## Data on effective hole mass and formation energy for crystals that contain scandium

Values of effective hole mass and formation energy are given for 11 crystals that contain scandium. All were calculated with PBE in SIESTA.

```
crystal     structure  hole mass (mₑ)  formation energy (eV/atom)
Sc3AlO6            Cm           2.485                      -3.363
MgSc4ZnO8       F-43m           1.093                      -3.185
Sc2AlBiO6          R3           2.756                      -2.727
YSc4Al2N7        C2/m           0.387                      -1.800
Y2Sc2AlN5        C2/m           0.406                      -1.793
YScAlN3          P3m1           0.421                      -1.675
Sc3AlGa2N6         Cm           0.946                      -1.384
YScInN3          Cmmm           0.265                      -1.248
ScAl2Ga2N5        P-1           0.684                      -0.990
ScAl2Ga2N5         P1           0.571                      -0.978
ScBN2             R3m           2.795                      -0.880
```

The effective hole mass is largest for ScBN2 (2.795 mₑ) and smallest for YScInN3 (0.265 mₑ). The data give no consistent trend of formation energy with effective hole mass.